Below you'll find lattice parameter a, bulk modulus and Young's modulus for 6 crystals of space group P3m1. These are calculated values. I used CP2K 2026.2 with revPBE+D3(BJ).

| crystal | a (Å) | bulk modulus (GPa) | Young's modulus (GPa) |
|---|---|---|---|
| Si3Ge2SnC2 | 3.5824 | 93.39 | 146 |
| Si3Ge2PbC2 | 3.6284 | 82.54 | 124 |
| Al3As2P | 3.9217 | 81.85 | 114 |
| AlIn2As3 | 4.1906 | 62.47 | 77 |
| Zn2Hg2SeS3 | 3.9711 | 61.22 | 49 |
| AlIn2Sb3 | 4.5108 | 47.69 | 59 |

Bulk modulus and Young's modulus tend to go together. Where the bulk modulus is higher, the Young's modulus is usually higher too. It doesn't hold for every pair. Zn2Hg2SeS3 has a bulk modulus of 61.22 GPa and AlIn2Sb3 one of 47.69 GPa. Still, the Young's modulus of Zn2Hg2SeS3 (49 GPa) is lower than that of AlIn2Sb3 (59 GPa). Of all these crystals, Si3Ge2SnC2 has the highest Young's modulus and Zn2Hg2SeS3 the lowest. The values are 146 GPa and 49 GPa.